This section reports the formation energy and band gap on the k-point mesh of 12 crystals that contain vanadium. The values were calculated with VASP 6.6.1, using PBE+U. A gap below 0.1 eV counts as zero.

```
crystal     structure  formation energy (eV/atom)  gap on the k-point mesh (eV)
V2Mn9CrO16       C2/m                      −2.170                           0.4
Ba2SrV3O9          P1                      −2.898                           0.9
Sr3V2AlO9          Cm                      −3.039                           0.8
V7PbO12          C2/m                      −2.304                           0.0
LaVSn2O7         Cmme                      −2.532                           1.0
NaLi3V2F12         P1                      −3.148                           2.1
RbTaV3O9       Pmn2_1                      −2.697                           1.5
VMnTc2O8         Cmcm                      −2.093                           0.0
Rb2V2O5F2        C2/c                      −2.600                           3.2
VCdAuF6         P-31c                      −2.298                           0.7
K2V6O13          C2/m                      −2.458                           0.8
RbLaVO4        P4/nmm                      −2.925                           2.0
```

In general, the formation energy is lower where the band gap on the k-point mesh is larger. Compare Rb2V2O5F2 and Sr3V2AlO9: the band gap on the k-point mesh is larger for Rb2V2O5F2 (3.2 eV against 0.8 eV), whereas the formation energy of Rb2V2O5F2 is higher (−2.600 eV/atom against −3.039 eV/atom). This does not follow the tendency. The formation energies range from −3.148 eV/atom for NaLi3V2F12 to −2.093 eV/atom for VMnTc2O8.